Here are 18 crystals of space group P-43m with their band gap, bulk modulus and Debye temperature, calculated with PBEsol using the unnamed plane-wave code.

<table>
<tr><th>crystal</th><th>band gap (eV)</th><th>bulk modulus (GPa)</th><th>elastic Debye temperature (K)</th></tr>
<tr><td>Be4SO3</td><td>2.4</td><td>168</td><td>1024.23</td></tr>
<tr><td>ScAl3N4</td><td>3.2</td><td>183</td><td>725.52</td></tr>
<tr><td>Sc3AlN4</td><td>2.5</td><td>158</td><td>537.81</td></tr>
<tr><td>In3BN4</td><td>0.0</td><td>173</td><td>489.21</td></tr>
<tr><td>AlIn3N4</td><td>0.5</td><td>151</td><td>441.54</td></tr>
<tr><td>V4Fe4BiAs3</td><td>0.2</td><td>192</td><td>412.86</td></tr>
<tr><td>Be3CuS4</td><td>0.0</td><td>95</td><td>390.68</td></tr>
<tr><td>ZnBe3Se4</td><td>2.6</td><td>76</td><td>389.92</td></tr>
<tr><td>FeCu3S4</td><td>0.0</td><td>45</td><td>289.52</td></tr>
<tr><td>Sc4Au4Ge3Sn</td><td>0.3</td><td>106</td><td>278.30</td></tr>
<tr><td>Si3Sn5</td><td>0.0</td><td>55</td><td>274.02</td></tr>
<tr><td>Y3ScPt4Bi4</td><td>0.0</td><td>102</td><td>235.63</td></tr>
<tr><td>Cu3AsSe4</td><td>0.0</td><td>73</td><td>231.46</td></tr>
<tr><td>TaCu3Se4</td><td>1.6</td><td>40</td><td>231.04</td></tr>
<tr><td>Li3VS4</td><td>1.9</td><td>12</td><td>219.43</td></tr>
<tr><td>CrReO4</td><td>0.0</td><td>85</td><td>215.80</td></tr>
<tr><td>Li3NbS4</td><td>2.8</td><td>11</td><td>206.31</td></tr>
<tr><td>ZnCd3Se4</td><td>0.6</td><td>55</td><td>200.66</td></tr>
</table>

The Debye temperature and the band gap don't seem to be related in any clear way here. For Be3CuS4 and ZnBe3Se4, a similar Debye temperature (390.68 K, 389.92 K) goes with a clearly different band gap (0.0 eV, 2.6 eV). On average, the band gap is 2.1 eV for the 3 crystals that contain aluminium and 0.8 eV for the others. Compared with measurements, band gaps from PBEsol are usually on the small side.